The table lists minimum direct gap and effective hole mass for 13 crystals that contain oxygen. All values were calculated with PBEsol in Quantum ESPRESSO. Calculations of this kind do not show whether all these crystals can be made. Some exist only on paper.

\begin{tabular}{lrrr}
\hline
crystal & structure & minimum direct gap (eV) & hole mass (mₑ) \\
\hline
LaNbO4 & P-4m2 & 2.05 & 6.8 \\
SiO2 & C2 & 5.76 & 3.6 \\
HfTi3O8 & Immm & 2.17 & 2.4 \\
ZrHfTi2O8 & Imm2 & 2.56 & 2.1 \\
K2SrSb2O7 & I4/mmm & 0.98 & 2.1 \\
TaVSb2O10 & Amm2 & 1.38 & 2.1 \\
NaTa2AgO6 & R3 & 2.01 & 2.0 \\
SrTi2PbO6 & P4mm & 2.41 & 1.5 \\
ZrHfSi2O8 & Amm2 & 3.13 & 1.5 \\
Sr3HfSnO7 & I4mm & 3.43 & 1.3 \\
Ag2SO4 & Fddd & 1.38 & 1.2 \\
LaScAl2O6 & Imm2 & 3.74 & 1.1 \\
MgZn4O5 & I-4 & 1.14 & 0.6 \\
\hline
\end{tabular}

Sorting by minimum direct gap does not bring out any clear order in effective hole mass. The effective hole mass ranges from 0.6 mₑ for MgZn4O5 to 6.8 mₑ for LaNbO4. Nearly equal minimum direct gap (2.05 eV for LaNbO4, 2.01 eV for NaTa2AgO6) comes here with clearly different effective hole mass, 6.8 mₑ against 2.0 mₑ.